## A table of formation energy, mean nearest-neighbour distance and density for crystals of three elements

Below you will find 12 crystals of three elements. Their formation energy, mean nearest-neighbour distance and density were calculated with PBEsol, and VASP 6.6.1 was the program used. Only the mean atomic mass is not calculated here. It is simply derived from the formula of each crystal.

```
crystal	structure	mean atomic mass (u)	formation energy (eV/atom)	mean nearest-neighbour distance (Å)	density (g/cm³)
Al6CoAg	P-6m2	41.09	-0.06	2.471	4.4
In4Au3Sn	P4mm	146.11	-0.09	2.993	11.2
TaNb3Sb4	Pmm2	118.34	-0.16	2.774	9.5
Ca3Tl2Cd	P-3m1	106.90	-0.46	3.273	6.5
Co2PdSi6	Immm	43.64	-0.50	2.322	5.4
HfTi3Se8	P-43m	79.49	-0.83	2.608	6.3
Hf5Nb3C8	P4/mmm	79.20	-0.88	2.245	11.2
TiCuS2	R-3m	43.88	-0.93	2.205	4.2
HfTi7N4	Imm2	47.47	-1.46	2.060	6.3
SrHgO2	Pnma	80.05	-1.63	2.290	8.5
ScAsO4	I4_1/a	30.65	-2.34	1.798	4.9
TaVO4	Cmmm	49.31	-2.64	1.984	7.5
```

The largest mean nearest-neighbour distance belongs to Ca3Tl2Cd, at 3.273 Å. At the other end sits ScAsO4, whose mean nearest-neighbour distance of 1.798 Å is the smallest in the table. One trend stands out: when the formation energy is higher, the mean nearest-neighbour distance is in most cases larger too. Not every pair follows it. Compare Al6CoAg and Ca3Tl2Cd: the formation energy of Al6CoAg is -0.06 eV/atom, that of Ca3Tl2Cd is -0.46 eV/atom, but for the mean nearest-neighbour distance we find 2.471 Å for Al6CoAg and 3.273 Å for Ca3Tl2Cd, so the mean nearest-neighbour distance of Al6CoAg is smaller.